## Results for crystals that contain oxygen: density, band gap and mean nearest-neighbour distance

The following table gives 8 crystals that contain oxygen together with their density, band gap and mean nearest-neighbour distance, as obtained from PBE+U calculations run in SIESTA. The mean atomic mass, by contrast, is not a result of the calculations. It can be found from the formula.

| crystal | structure | mean atomic mass (u) | density (g/cm³) | band gap (eV) | mean nearest-neighbour distance (Å) |
|---|---|---|---|---|---|
| HfTi3O8 | Immm | 37.5 | 5.452 | 2.215 | 1.99 |
| Mg2CrMoO8 | Amm2 | 27.0 | 3.390 | 2.753 | 1.78 |
| V2Mn2O7 | C2/m | 29.4 | 3.646 | 1.677 | 1.81 |
| AlCuW2O8 | P2 | 48.9 | 7.476 | 1.111 | 1.89 |
| Mn2P2O7 | C2/m | 25.8 | 3.589 | 3.370 | 1.67 |
| Na3LiVInO6 | P1 | 28.1 | 3.057 | 2.607 | 1.95 |
| Li2NiP2O7 | Imma | 20.5 | 2.782 | 1.927 | 1.66 |
| SnO2 | P3_221 | 50.2 | 4.688 | 1.550 | 2.00 |

- As a rule, though not without exceptions, the crystals whose mean atomic mass is higher have a smaller band gap.
- Not every pair follows this pattern. Compare Mg2CrMoO8 and Li2NiP2O7: Mg2CrMoO8 has the higher mean atomic mass, 27.0 u to 20.5 u, and still its band gap, 2.753 eV, is larger than the 1.927 eV of Li2NiP2O7.
- The band gap ranges from 1.111 eV for AlCuW2O8 up to 3.370 eV for Mn2P2O7.